Oxygen vacancies and their defect formation energy, maximum shift of a host atom and outward shift of the neighbours

The defect formation energy, maximum shift of a host atom and outward shift of the neighbours in this table came from SevenNet-l3i5 calculations run in SevenNet 0.13.0, one for each of the 9 oxygen vacancies.

| crystal | crystal structure | defect | defect formation energy (eV) | max. shift of a host atom (Å) | mean outward shift of neighbours (Å) |
|---|---|---|---|---|---|
| Mg2Zn3O5 | R3m | O vacancy (site 2 of 5), cell of 29 atoms | 4.0 | 0.225 | −0.219 |
| Ba2LaNbO6 | I4/m | O vacancy (6-fold site), cell of 39 atoms | 5.2 | 0.214 | 0.073 |
| Zn5CdO6 | R3 | O vacancy (site 1 of 4), cell of 23 atoms | 4.2 | 0.253 | −0.153 |
| MgScGaO4 | Imma | O vacancy (next to 2 Ga, 1 Mg and 1 Sc), cell of 27 atoms | 5.7 | 1.055 | −0.001 |
| AlHO2 | Pmn2_1 | O vacancy (site 2 of 2), cell of 31 atoms | 4.5 | 1.121 | −1.117 |
| La2O3 | P-3m1 | O vacancy (6-fold site), cell of 29 atoms | 0.7 | 0.108 | 0.099 |
| ZrHf3O8 | I-42m | O vacancy (next to 1 Hf and 1 Zr), cell of 23 atoms | 6.2 | 0.122 | −0.060 |
| Zr2HfTiO8 | I-42m | O vacancy (4-fold site), cell of 23 atoms | 5.5 | 0.351 | −0.106 |
| ScTaO4 | Cmmm | O vacancy (next to 2 Sc and 1 Ta), cell of 23 atoms | 6.4 | 0.198 | 0.123 |

There was a rough trend the other way round: a larger outward shift of the neighbours tended to come with a smaller maximum shift of a host atom. An exception we marked was the O vacancy in MgScGaO4. Its outward shift of the neighbours of −0.001 Å was larger than the −0.219 Å of the O vacancy in Mg2Zn3O5, but its maximum shift of a host atom of 1.055 Å came out larger than the 0.225 Å of the O vacancy in Mg2Zn3O5. Looking down the outward shift of the neighbours column, the O vacancy in ScTaO4 came out on top with 0.123 Å, while the O vacancy in AlHO2 was at the other end with −1.117 Å.

For the defects, we used neutral charge states and energies relative to the pure elements, with which atoms were exchanged.